This memo covers 11 films that contain vanadium. For each one the table gives the electron affinity, mean nearest-neighbour distance and minimum direct gap, calculated with PBEsol in the unnamed plane-wave code.

| crystal | crystal structure | film | electron affinity (eV) | mean nearest-neighbour distance (Å) | minimum direct gap (eV) |
|---|---|---|---|---|---|
| Na3VO4(100) | I-42m | 5.0 Å | 1.8 | 1.876 | 2.832 |
| Li2VO2F(110) | C2/m | 7.9 Å | 2.7 | 1.909 | 0.475 |
| Ca2VN3(001) | C2/c | 5.7 Å | 2.8 | 1.945 | 1.570 |
| YVO4(101) | I4_1/a | 13.7 Å | 3.0 | 1.803 | 2.958 |
| BiVO4(101) | I4_1/a | 4.7 Å | 3.6 | 1.777 | 3.079 |
| VTlO3(010) | Pbcm | 16.4 Å | 4.3 | 1.889 | 2.686 |
| VSbO4(100) | I-4m2 | 3.9 Å | 4.3 | 1.799 | 2.491 |
| NbVO5(010) | Cm | 3.7 Å | 4.6 | 1.742 | 2.278 |
| Mg2V2O7(110) | C2/m | 5.0 Å | 4.7 | 1.762 | 2.780 |
| V2O5(100) | Pmmn | 3.5 Å | 5.2 | 1.668 | 2.546 |
| ScVO4(001) | I4_1/a | 13.2 Å | 5.3 | 1.789 | 2.395 |

I see a tendency for the electron affinity to run against the mean nearest-neighbour distance: where the mean nearest-neighbour distance is larger, the electron affinity is mostly smaller. One exception is ScVO4(001): its mean nearest-neighbour distance is larger than that of NbVO5(010) (1.789 Å against 1.742 Å), yet its electron affinity is larger (5.3 eV against 4.6 eV).

A further counterexample is Ca2VN3(001) compared with Na3VO4(100). The mean nearest-neighbour distance of Ca2VN3(001) is larger (1.945 Å vs. 1.876 Å), while its electron affinity of 2.8 eV is larger than the 1.8 eV I computed for Na3VO4(100). The electron affinity ranges from 1.8 eV for Na3VO4(100) to 5.3 eV for ScVO4(001).